We calculated the formation energy, Young's modulus, bulk modulus and minimum optical phonon frequency of 11 crystals that contain iron with PET-OMat-S. The calculations used UPET. The table gives the results.

| crystal | structure | formation energy (eV/atom) | Young's modulus (GPa) | bulk modulus (GPa) | min. optical phonon at Γ (cm⁻¹) |
|---|---|---|---|---|---|
| Cr5Fe | Cmmm | 0.07 | 265.1 | 185.00 | 166 |
| Fe3Ni | Cu3Au type | 0.05 | 167.5 | 106.86 | 205 |
| Fe4Ni | I4/m | 0.02 | 166.6 | 158.30 | 188 |
| FeNi5 | Pmmm | −0.04 | 235.5 | 183.23 | 101 |
| FeNi4 | C2/m | −0.04 | 232.3 | 162.18 | 158 |
| MnFe2Ni5Pd4 | Pmm2 | −0.09 | 189.8 | 137.09 | 85 |
| FeMoAs2 | Pmn2_1 | −0.15 | 174.5 | 135.01 | 83 |
| Fe6SiGe | P4/mmm | −0.18 | 179.6 | 163.75 | 149 |
| Fe2PdPt5 | I4/mmm | −0.20 | 209.6 | 195.36 | 53 |
| FeRuTe2Se2 | P2/m | −0.26 | 156.9 | 113.12 | 113 |
| GdGa2Fe | Cmmm | −0.41 | 97.3 | 72.68 | 57 |

In most cases, a higher formation energy goes with a higher minimum optical phonon frequency. An exception is FeMoAs2. Its formation energy of −0.15 eV/atom is higher than the −0.26 eV/atom of FeRuTe2Se2. Its minimum optical phonon frequency of 83 cm⁻¹ is lower than the 113 cm⁻¹ of FeRuTe2Se2. Cr5Fe has the highest formation energy, 0.07 eV/atom. GdGa2Fe has the lowest formation energy, −0.41 eV/atom. On average, the formation energy is −0.02 eV/atom for the 5 crystals that contain nickel. For the rest, it is −0.19 eV/atom.